For 20 tantalum-doped crystals, the table gives the change in volume per atom and substitution energy, as calculated with PBE+D3(BJ) in VASP.

| crystal | crystal structure | defect | change in volume (%) | substitution energy (eV) |
|---|---|---|---|---|
| ZrSe2 | CdI2 type | Ta-doped, cell of 27 atoms | −2.074 | 1.834 |
| ZrHf2Se6 | P-3m1 | Ta-doped, cell of 36 atoms | −1.451 | 1.824 |
| TiSe2 | CdI2 type | Ta-doped, −3.6% biaxial strain in the (0001) plane, cell of 27 atoms | 0.717 | 0.911 |
| TiSnSeS3 | P3m1 | Ta-doped, cell of 24 atoms | 0.193 | 0.817 |
| Ti2Se3S | P3m1 | Ta-doped, cell of 24 atoms | 0.194 | 0.648 |
| NbWTe2Se2 | P3m1 | Ta-doped, cell of 24 atoms | 0.202 | 0.231 |
| NbMoS4 | Pmma | Ta-doped, cell of 24 atoms | 0.230 | −0.002 |
| WMo3Se4S4 | P3m1 | Ta-doped, cell of 36 atoms | 0.462 | −0.100 |
| NbMoSe4 | P-6m2 | Ta-doped, cell of 24 atoms | 0.466 | −0.540 |
| WMoS4 | P-6m2 | Ta-doped, cell of 24 atoms | 0.395 | −0.621 |
| NbWSe3S | P3m1 | Ta-doped, cell of 24 atoms | 0.947 | −0.666 |
| Mo4Se3S5 | P3m1 | Ta-doped, cell of 36 atoms | 0.189 | −0.680 |
| W4TeS7 | P3m1 | Ta-doped, cell of 36 atoms | 0.539 | −0.762 |
| W3SeS5 | Cm | Ta-doped, cell of 27 atoms | −0.040 | −0.766 |
| GeSnSe3S | P3m1 | Ta-doped, −1.6% biaxial strain in the (0001) plane, cell of 24 atoms | −0.455 | −1.299 |
| PtSnS4 | P3m1 | Ta-doped, cell of 36 atoms | −0.383 | −1.391 |
| Ti2Sn2SeS7 | P3m1 | Ta-doped, cell of 36 atoms | −0.392 | −1.422 |
| GeSeS | P3m1 | Ta-doped, cell of 27 atoms | 2.554 | −2.073 |
| ReW2MoS8 | Pmm2 | Ta-doped, cell of 24 atoms | 0.861 | −2.178 |
| ReSnSeS3 | P3m1 | Ta-doped, cell of 24 atoms | −0.010 | −2.310 |

Sorting by change in volume per atom gives no clear order in the substitution energy. The energies below are for neutral defects, with the pure elements as the source and sink of exchanged atoms.